Listed below are 7 crystals with the cubic perovskite structure. For each, the lattice parameter a and density were calculated with PET-OMat-S, using UPET 0.3.1.

<table>
<tr><th>crystal</th><th>a (Å)</th><th>density (g/cm³)</th></tr>
<tr><td>CsSnBr3</td><td>5.902</td><td>4.0</td></tr>
<tr><td>CsSnCl3</td><td>5.635</td><td>3.3</td></tr>
<tr><td>KNbS3</td><td>4.890</td><td>3.2</td></tr>
<tr><td>CsSnF3</td><td>4.803</td><td>4.6</td></tr>
<tr><td>CsCdF3</td><td>4.561</td><td>5.3</td></tr>
<tr><td>RbCuF3</td><td>4.139</td><td>4.8</td></tr>
<tr><td>SrTaO3</td><td>4.066</td><td>7.8</td></tr>
</table>

- CsSnBr3 has the largest lattice parameter a, with 5.902 Å. SrTaO3 has the smallest, with 4.066 Å.
- As a rule, a larger lattice parameter a comes with a lower density. The trend is clear but not strict.
- CsSnBr3 and KNbS3 go against this tendency. CsSnBr3 has the larger lattice parameter a of the two (5.902 Å against 4.890 Å). Yet its density is higher (4.0 g/cm³ against 3.2 g/cm³).
- The 3 crystals that contain tin have a mean lattice parameter a of 5.447 Å. The other crystals have a mean of 4.414 Å.
- RbCuF3 and SrTaO3 agree closely in lattice parameter a, with 4.139 Å and 4.066 Å. They differ clearly in density, with 4.8 g/cm³ and 7.8 g/cm³.
- In the series CsSnF3 4.803 Å, CsSnCl3 5.635 Å, CsSnBr3 5.902 Å, only one element changes, moving down its group. The lattice parameter a increases every time.